**Band gap, formation energy and lattice parameter a of crystals of space group R3m that contain nitrogen**

The band gap, formation energy and lattice parameter a shown for the following 9 crystals of space group R3m that contain nitrogen were obtained by calculation, with revTPSS as the method and VASP as the code. The mean atomic mass comes from the formula of each crystal rather than from the calculations.

| crystal | mean atomic mass (u) | band gap (eV) | formation energy (eV/atom) | a (Å) |
|---|---|---|---|---|
| TiVCN | 31.2 | 0.00 | -1.14 | 2.964 |
| Sc3AlInN5 | 34.7 | 0.89 | -1.35 | 3.171 |
| TiNbCN | 41.7 | 0.00 | -1.20 | 3.077 |
| TiRuCN | 43.7 | 0.00 | -0.44 | 3.090 |
| Y3AlInN5 | 47.9 | 0.98 | -1.19 | 3.357 |
| HfTiCN | 63.1 | 0.00 | -1.47 | 3.140 |
| TiTaCN | 63.7 | 0.00 | -1.20 | 3.079 |
| BaSrBrN | 79.7 | 1.56 | -1.33 | 4.037 |
| BaSrIN | 91.5 | 1.54 | -1.16 | 4.108 |

Among these crystals, BaSrIN has the largest lattice parameter a (4.108 Å) and TiVCN the smallest (2.964 Å). On the whole, the band gap and the lattice parameter a rise together: a larger band gap mostly goes with a larger lattice parameter a. For BaSrBrN and BaSrIN, the relation is reversed. The band gap of BaSrBrN is larger (1.56 eV against 1.54 eV), but its lattice parameter a is smaller (4.037 Å against 4.108 Å).